The table below lists the density of states near the Fermi level and volume per atom of 15 crystals that contain phosphorus, calculated with PBE in CP2K 2026.2.

```
crystal              DOS within 0.2 eV of the Fermi level (states/eV per atom)  volume per atom (Å³)
Sc2PBr (P4/mmm)                                                           1.20                  18.9
In2BiP (P3m1)                                                             0.16                  33.1
Ru2P (antifluorite)                                                       1.28                  14.3
VP (NiAs type)                                                            0.66                  13.4
HfTiPC (P4/mmm)                                                           0.38                  14.4
SrPbP (P-6m2)                                                             0.35                  30.4
CdSnP2 (R3m)                                                              0.14                  26.9
In2SbP (P4/mmm)                                                           0.62                  25.7
In2B2SbP3 (Cmm2)                                                          0.32                  20.2
ZnSnSbP (Pmm2)                                                            0.10                  28.1
CaZrPd4P4 (C2/m)                                                          0.34                  16.4
V2PtP2Br2 (C2/m)                                                          0.54                  19.1
GaSb2AsP2 (Imm2)                                                          0.30                  27.6
TaGaP (P-62m)                                                             0.49                  15.9
AlSbP2Cl2 (P2/m)                                                          0.26                  23.2
```

In2BiP came out with the largest volume per atom, 33.1 Å³, while VP had the smallest volume per atom, 13.4 Å³. The density of states near the Fermi level and the volume per atom mostly moved in opposite directions: where the density of states near the Fermi level was higher, the volume per atom was usually smaller. In2SbP and CaZrPd4P4 went against the tendency. The density of states near the Fermi level was higher for In2SbP (0.62 states/eV per atom) than for CaZrPd4P4 (0.34 states/eV per atom), while the volume per atom of In2SbP (25.7 Å³) was larger than that of CaZrPd4P4 (16.4 Å³). Likewise, SrPbP had a higher density of states near the Fermi level than AlSbP2Cl2, 0.35 states/eV per atom as opposed to 0.26 states/eV per atom, while the volume per atom of SrPbP was larger than that of AlSbP2Cl2, 30.4 Å³ as opposed to 23.2 Å³. The mean volume per atom was 26.3 Å³ among the 3 crystals that contain indium and 20.7 Å³ among the rest.